Here we give the density and effective electron mass of 9 crystals that contain tin. The values come from PBE calculations in VASP.

| crystal | density (g/cm³) | electron mass (mₑ) |
|---|---|---|
| SnSiO4 (Imm2) | 2.7 | 0.74 |
| SiGeSn2O8 (P1) | 3.2 | 0.60 |
| HfSnO4 (P-3m1) | 3.3 | 0.46 |
| SnC2O6 (C222) | 3.6 | 0.62 |
| K2Sn2O3 (R-3m) | 3.8 | 0.31 |
| KSn3P3 (Pnma) | 3.9 | 0.33 |
| Y2GeSnO7 (Cm) | 4.7 | 0.46 |
| Ba2SrSn3O9 (P4/mmm) | 6.6 | 0.14 |
| Sr2HfSnO6 (P4/mbm) | 6.8 | 0.36 |

- Sr2HfSnO6 has the highest density in the table, 6.8 g/cm³. SnSiO4 has the lowest, 2.7 g/cm³.
- As a rule, the effective electron mass is smaller where the density is higher. The rule does not always hold.
- K2Sn2O3 and Y2GeSnO7 are a counterexample. With 4.7 g/cm³ against 3.8 g/cm³, Y2GeSnO7 has the higher density. But its effective electron mass is larger: 0.46 mₑ, against 0.31 mₑ for K2Sn2O3.

Some of these crystals exist only on paper. Calculations like these do not show which ones can be made.